This table gives calculated values of the density of states near the Fermi level, formation energy and bulk modulus for 7 crystals that contain yttrium. The calculations used AM05 as implemented in SIESTA 5.4.2.

```
crystal,DOS within 0.2 eV of the Fermi level (states/eV per atom),formation energy (eV/atom),bulk modulus (GPa)
YAu (CsCl type),0.60,-0.840,104
YBi (rock salt),0.15,-0.948,61
Y3InN (Pm-3m),0.38,-1.169,91
YSb (rock salt),0.15,-1.206,68
YAs (rock salt),0.12,-1.617,84
YP (rock salt),0.12,-1.690,90
BaYO3 (Imma),1.36,-2.836,98
```

- On the whole, the bulk modulus and the density of states near the Fermi level rise together: where the bulk modulus is higher, the density of states near the Fermi level is mostly higher too.
- The trend does not hold everywhere. Compared with YBi, YAs has a higher bulk modulus (84 GPa against 61 GPa), but its density of states near the Fermi level is lower (0.12 states/eV per atom against 0.15 states/eV per atom).
- A steady fall in bulk modulus is seen in YP 90 GPa, YAs 84 GPa, YSb 68 GPa, YBi 61 GPa, where one element moves down its group and the rest stays unchanged.
- The highest bulk modulus in the table belongs to YAu (104 GPa), the lowest to YBi (61 GPa).